For 8 crystals that contain tantalum, the table gives the Fermi velocity and density of states at the Fermi level, all calculated in FLEUR at the LDA level. The structures used here come from an earlier relaxation with PBEsol.

```
crystal  structure  mean Fermi velocity (×10⁵ m/s)  DOS at the Fermi level (states/eV per atom)
TaSi2       P6/mmm                            8.80                                        0.409
TaSi2     fluorite                            5.45                                        0.820
LiTa2Mo    Heusler                            4.07                                        0.844
TaNbCN          Cm                            3.63                                        0.512
Ta2GaMo    Heusler                            2.85                                        1.312
Ta2HgMo    Heusler                            2.85                                        0.349
Ta2CdMo    Heusler                            2.42                                        0.279
Ta2InMo    Heusler                            2.35                                        1.508
```

In this table, the Fermi velocity and the density of states at the Fermi level don't seem to be related in any clear way.